Calculated effective hole mass, effective electron mass and formation energy for crystals that contain indium

For 11 crystals that contain indium, the effective hole mass, effective electron mass and formation energy were calculated with r2SCAN using GPAW 26.7.0, and the results are collected in the table below. Mean atomic masses are included for reference. They are fixed by the composition and do not come from the calculations.

| crystal | structure | mean atomic mass (u) | hole mass (mₑ) | electron mass (mₑ) | formation energy (eV/atom) |
|---|---|---|---|---|---|
| Zn2Al3InO8 | R-3m | 32.47 | 1.8 | 0.33 | -2.5381 |
| YSc2In2N5 | Cmcm | 47.85 | 0.6 | 0.42 | -1.1748 |
| NaInS2 | I-42d | 50.48 | 0.7 | 0.30 | -1.0889 |
| In3BP4 | P-43m | 59.90 | 0.5 | 0.26 | -0.1867 |
| Al3GaInAs5 | Pm | 64.01 | 0.2 | 0.10 | -0.5372 |
| LiInSe2 | P-4m2 | 69.93 | 0.5 | 0.19 | -1.0417 |
| AlGaInAs3 | Pm | 72.72 | 0.2 | 0.07 | -0.4779 |
| In2CdSnAs2P2 | Fmm2 | 84.07 | 0.1 | 0.04 | -0.2893 |
| Al2Ga3InSb6 | P3m1 | 92.38 | 0.1 | 0.04 | -0.2438 |
| InAgTeS | I2_12_12_1 | 95.59 | 0.2 | 0.09 | -0.4555 |
| In3Ru | P4_2/mnm | 111.38 | 0.3 | 0.68 | -0.2524 |

The highest formation energy in the table belongs to In3BP4 (-0.1867 eV/atom). The lowest formation energy belongs to Zn2Al3InO8 (-2.5381 eV/atom). Taken as a whole, the table suggests that a higher mean atomic mass usually accompanies a higher formation energy. An exception is In3BP4 compared with InAgTeS: although the formation energy of In3BP4 is higher (-0.1867 eV/atom against -0.4555 eV/atom), its mean atomic mass is lower (59.90 u against 95.59 u). Whether every one of these crystals can actually be made is not something these calculations show. Some are known only on paper.